### Crystals of space group P3m1 that contain nitrogen: density, formation energy and mean nearest-neighbour distance

The density, formation energy and mean nearest-neighbour distance given here for 6 crystals of space group P3m1 that contain nitrogen are results of PET-OMat-S+D3(BJ) calculations carried out with UPET 0.3.1.

```
crystal,density (g/cm³),formation energy (eV/atom),mean nearest-neighbour distance (Å)
MgSiN2,3.1,-1.005,1.7841
YAl3N4,3.9,-1.396,1.9296
YScAlN3,5.0,-1.674,2.2086
YScGaN3,5.8,-1.341,2.2447
YScInN3,6.3,-1.285,2.3129
GaIn5N6,6.7,-0.105,2.1117
```

The largest mean nearest-neighbour distance in the table is found for YScInN3 (2.3129 Å), the smallest for MgSiN2 (1.7841 Å). A tendency is seen for the density to be higher in crystals whose mean nearest-neighbour distance is larger. This does not hold for YScGaN3 and GaIn5N6. The mean nearest-neighbour distance of YScGaN3 is larger, 2.2447 Å against 2.1117 Å, while its density is lower, 5.8 g/cm³ against 6.7 g/cm³. For YScAlN3 2.2086 Å, YScGaN3 2.2447 Å, YScInN3 2.3129 Å, differing only in one element taken down a group, each step raises the mean nearest-neighbour distance.